Below are 15 indium-doped crystals with their distance to the site's neighbours, substitution energy and change in volume per atom. All values are calculated, with SevenNet-l3i5 in SevenNet 0.13.0.

```json
[
  {"crystal": "Si3Sn3N8", "crystal structure": "P-6", "defect": "In-doped, cell of 28 atoms", "mean distance to neighbours (Å)": 2.11, "substitution energy (eV)": 3.79, "change in volume (%)": 4.19},
  {"crystal": "SiC", "crystal structure": "zinc blende", "defect": "In-doped, cell of 32 atoms", "mean distance to neighbours (Å)": 2.18, "substitution energy (eV)": 3.15, "change in volume (%)": 3.34},
  {"crystal": "Sc2Ge2O7", "crystal structure": "C2/m", "defect": "In-doped, cell of 33 atoms", "mean distance to neighbours (Å)": 2.05, "substitution energy (eV)": 2.78, "change in volume (%)": 2.73},
  {"crystal": "MnCo2Si", "crystal structure": "Heusler", "defect": "In-doped, cell of 32 atoms", "mean distance to neighbours (Å)": 2.58, "substitution energy (eV)": 1.76, "change in volume (%)": 2.11},
  {"crystal": "Si7Ge", "crystal structure": "Amm2", "defect": "In-doped, cell of 32 atoms", "mean distance to neighbours (Å)": 2.55, "substitution energy (eV)": 0.96, "change in volume (%)": 1.62},
  {"crystal": "Al2Pt", "crystal structure": "antifluorite", "defect": "In-doped, cell of 24 atoms", "mean distance to neighbours (Å)": 2.72, "substitution energy (eV)": 0.67, "change in volume (%)": 1.53},
  {"crystal": "MgZnO2", "crystal structure": "P3m1", "defect": "In-doped, −1.5% biaxial strain in the (0001) plane, cell of 36 atoms", "mean distance to neighbours (Å)": 2.09, "substitution energy (eV)": 3.33, "change in volume (%)": 1.25},
  {"crystal": "Ti2Ag", "crystal structure": "I4/mmm", "defect": "In-doped, cell of 27 atoms", "mean distance to neighbours (Å)": 2.99, "substitution energy (eV)": -0.16, "change in volume (%)": 1.05},
  {"crystal": "Zr3SiGe2N8", "crystal structure": "Imm2", "defect": "In-doped, cell of 28 atoms", "mean distance to neighbours (Å)": 2.26, "substitution energy (eV)": 4.63, "change in volume (%)": 0.76},
  {"crystal": "Si6GeC", "crystal structure": "P3m1", "defect": "In-doped, cell of 32 atoms", "mean distance to neighbours (Å)": 2.52, "substitution energy (eV)": 1.29, "change in volume (%)": 0.65},
  {"crystal": "Nb3W", "crystal structure": "Fm-3m", "defect": "In-doped, cell of 32 atoms", "mean distance to neighbours (Å)": 2.91, "substitution energy (eV)": 0.93, "change in volume (%)": 0.65},
  {"crystal": "MgCdS2", "crystal structure": "P3m1", "defect": "In-doped, cell of 36 atoms", "mean distance to neighbours (Å)": 2.51, "substitution energy (eV)": 0.25, "change in volume (%)": 0.30},
  {"crystal": "Cd6SeS5", "crystal structure": "P3m1", "defect": "In-doped, cell of 36 atoms", "mean distance to neighbours (Å)": 2.60, "substitution energy (eV)": 0.00, "change in volume (%)": 0.03},
  {"crystal": "ZnCdTe2", "crystal structure": "P3m1", "defect": "In-doped, cell of 36 atoms", "mean distance to neighbours (Å)": 2.85, "substitution energy (eV)": 0.22, "change in volume (%)": 0.01},
  {"crystal": "ScTaPb2O6", "crystal structure": "Amm2", "defect": "In-doped, cell of 30 atoms", "mean distance to neighbours (Å)": 2.29, "substitution energy (eV)": 0.76, "change in volume (%)": -0.07}
]
```

Crystals with a larger distance to the site's neighbours mostly have a lower substitution energy. One deviation concerns In-doped MnCo2Si and In-doped ScTaPb2O6: with 2.58 Å against 2.29 Å, In-doped MnCo2Si has the larger distance to the site's neighbours, yet its substitution energy, 1.76 eV, is higher than the 0.76 eV of In-doped ScTaPb2O6. For the crystals that contain oxygen, 3 in all, the distance to the site's neighbours averages 2.14 Å, while the others average 2.56 Å. For the neutral defects listed, the energies are relative to the pure elements, with which atoms are exchanged.